Density of states near the Fermi level and degree of spin polarisation near the Fermi level for a set of crystals of four elements

PBE calculations performed in SIESTA provide the density of states near the Fermi level and degree of spin polarisation near the Fermi level of the 11 crystals of four elements collected here. All values refer to crystal structures that had been relaxed with PBEsol in an earlier step. The mean atomic mass is not a result of the calculations but follows directly from the chemical formula.

| crystal | structure | DOS within 0.2 eV of the Fermi level (states/eV per atom) | degree of spin polarisation (%) | mean atomic mass (u) |
|---|---|---|---|---|
| AlRuBi2O6 | P4/mmm | 0.4 | 12.02 | 64.2 |
| ZrHfVN3 | Imm2 | 0.4 | 21.31 | 60.4 |
| SrHfFe2O6 | R32 | 0.4 | 73.86 | 47.4 |
| La2AlRuO6 | I4/m | 0.4 | 89.27 | 50.2 |
| ScFe2BiO6 | P4/mmm | 0.5 | 71.88 | 46.2 |
| ZrVIrSi2 | I-4m2 | 0.6 | 47.99 | 78.1 |
| VGaGeC | P3m1 | 0.6 | 5.88 | 51.3 |
| CrMoSi2S2 | P2/m | 0.6 | 9.45 | 44.7 |
| FeCoNiPd | Pmmm | 0.7 | 60.27 | 70.0 |
| CsFe2SiAs | I4mm | 0.8 | 67.74 | 69.5 |
| FeNiSbI | P3m1 | 1.1 | 52.54 | 90.8 |

Within this set, the density of states near the Fermi level gives no useful indication of the degree of spin polarisation near the Fermi level. The 5 crystals that contain iron have a mean degree of spin polarisation near the Fermi level of 65.26 %, compared with 30.99 % for the others.